## Table of maximum atomic spin moment and maximum gap near the Fermi level: point defects in crystals that contain oxygen

Listed below are 10 point defects in crystals that contain oxygen together with their maximum atomic spin moment and maximum gap near the Fermi level. The values come from N12 calculations performed in VASP. All calculations start from structures relaxed with r2SCAN.

\begin{tabular}{lrrrr}
\hline
crystal & crystal structure & defect & max. spin moment of an atom (μB) & max. gap near the Fermi level (eV) \\
\hline
BiFeO3 & R3c & Ga-doped, cell of 40 atoms & 3.61 & 0.7 \\
GeO2 & P3\_121 & Ni-doped, cell of 27 atoms & 1.87 & 1.5 \\
ZnO & wurtzite & Mo-doped, cell of 36 atoms & 1.57 & 1.3 \\
SrCaTi2O6 & I-42m & Ti vacancy, cell of 39 atoms & 0.41 & 1.7 \\
LaAlO3 & R-3c & 25\% Pb & 0.24 & 1.4 \\
Ba2CuO2F & R-3m & Ba vacancy, cell of 41 atoms & 0.19 & 2.6 \\
YGaO3 & Pnma & Cd-doped, cell of 40 atoms & 0.18 & 3.6 \\
Sr3Ti2O7 & I4/mmm & In-doped, cell of 48 atoms & 0.10 & 1.8 \\
YTaO4 & P2/c & Sr-doped, cell of 24 atoms & 0.08 & 4.1 \\
BaTiO3 & R3m & Rb-doped, cell of 45 atoms & 0.04 & 2.3 \\
\hline
\end{tabular}

The largest maximum gap near the Fermi level in the table belongs to Sr-doped YTaO4 (4.1 eV), and the smallest to Ga-doped BiFeO3 (0.7 eV). The maximum atomic spin moments and maximum gaps near the Fermi level broadly run against each other: where the maximum atomic spin moment is larger, the maximum gap near the Fermi level is mostly smaller. The Ba vacancy in Ba2CuO2F and In-doped Sr3Ti2O7 run counter to this tendency. The Ba vacancy in Ba2CuO2F has the larger maximum atomic spin moment of the two, 0.19 μB against 0.10 μB, but a larger maximum gap near the Fermi level, 2.6 eV against 1.8 eV.